### Crystals of space group Im-3m that contain cobalt compared by density of states near the Fermi level, Young's modulus and lattice parameter a

Values for density of states near the Fermi level, Young's modulus and lattice parameter a of 6 crystals of space group Im-3m that contain cobalt come from PBEsol calculations run in the unnamed plane-wave code.

```
crystal   DOS within 0.2 eV of the Fermi level (states/eV per atom)  Young's modulus (GPa)   a (Å)
Fe4Co3Pd                                                      1.030                    138  5.7150
Fe4Co3Pt                                                      1.089                    156  5.7293
Fe4Co3Ni                                                      1.073                    177  5.5999
Al4CoNi3                                                      0.563                    195  5.7098
MnFe4Co3                                                      0.708                    276  5.6038
Mn3AlCo4                                                      0.579                    301  5.6179
```

Where the density of states near the Fermi level is higher, the Young's modulus is mostly lower. Compare Fe4Co3Pt and Fe4Co3Pd: the density of states near the Fermi level of Fe4Co3Pt is higher (1.089 states/eV per atom against 1.030 states/eV per atom), while its Young's modulus is higher (156 GPa against 138 GPa). Fe4Co3Pt tops the table in density of states near the Fermi level with 1.089 states/eV per atom, while Al4CoNi3 sits at the bottom with 0.563 states/eV per atom. Down the group, the density of states near the Fermi level is not monotonic (Fe4Co3Ni 1.073 states/eV per atom, Fe4Co3Pd 1.030 states/eV per atom, Fe4Co3Pt 1.089 states/eV per atom).